The following table gives calculated values of minimum optical phonon frequency, bulk modulus and volume per atom for 10 crystals of three elements. The calculations were carried out in MACE at the MACE-MPA-0 level.

```
crystal    structure  min. optical phonon at Γ (cm⁻¹)  bulk modulus (GPa)  volume per atom (Å³)
CuPtSn2        P-3m1                            87.75                83.0                 20.29
Cu3Ag3Sn2      P-6m2                            49.20                77.6                 17.08
Zr4AlC3     P6_3/mmc                            48.88               188.3                 15.27
ZnTeO4          P2/c                            87.02               115.6                 11.73
Al2CoNi3        P4mm                           121.77               156.6                 11.60
ScNbO2          R-3m                           156.94               269.9                 11.32
TaMoC2         P-3m1                            94.41               405.9                 11.05
TiMo2N3        P-6m2                            73.78               363.8                  9.94
TiCO4       I4_1/amd                           124.05               186.6                  8.68
MnFeB8          P2/m                           220.23               241.4                  7.11
```

The bulk modulus and the volume per atom broadly move in opposite directions, so that crystals whose bulk modulus is higher usually have a smaller volume per atom. An exception to the trend appears when ScNbO2 is compared with TiCO4. The bulk modulus of ScNbO2, 269.9 GPa, is higher than that of TiCO4, 186.6 GPa, and still its volume per atom is larger, 11.32 Å³ against 8.68 Å³. Another exception is found when TaMoC2 is compared with MnFeB8. With 405.9 GPa against 241.4 GPa, TaMoC2 has the higher bulk modulus of the two, yet its volume per atom is larger, namely 11.05 Å³ as opposed to 7.11 Å³ for MnFeB8. A close match in bulk modulus between Zr4AlC3 and TiCO4, 188.3 GPa compared with 186.6 GPa, does not carry over to the volume per atom, which is 15.27 Å³ for the former and 8.68 Å³ for the latter. The bulk modulus spans a range from 77.6 GPa for Cu3Ag3Sn2 up to 405.9 GPa for TaMoC2.